For 10 crystals of three elements, the table shows band gaps. These are results of PBE+D3 calculations run in SIESTA 5.4.2. The structures used here were relaxed in advance at the PBEsol level. The column of mean atomic mass needs no calculation, only the formula.

\begin{tabular}{lrr}
\hline
crystal & mean atomic mass (u) & band gap (eV) \\
\hline
ZnHgO2 (P3m1) & 74 & 0.00 \\
GaIn5Sb6 (Pm) & 115 & 0.00 \\
Ga5SbAs4 (Imm2) & 77 & 0.24 \\
GaIn3P4 (R3m) & 67 & 0.66 \\
Zn5Te4Se (Imm2) & 92 & 1.35 \\
GaInO3 (Cm) & 47 & 1.46 \\
Lu2MgS4 (I-42d) & 72 & 2.32 \\
Mg5Zn3O8 (R3m) & 28 & 2.59 \\
AlGaO3 (R3c) & 29 & 3.90 \\
AlGaO3 (R3) & 29 & 3.91 \\
\hline
\end{tabular}

A higher mean atomic mass tends to go with a smaller band gap, though not in every case. One exception: Zn5Te4Se has a higher mean atomic mass than ZnHgO2, 92 u against 74 u, but a larger band gap, 1.35 eV against 0.00 eV. Taking the 5 crystals that contain oxygen, the band gap averages 2.37 eV, against 0.91 eV for the remainder.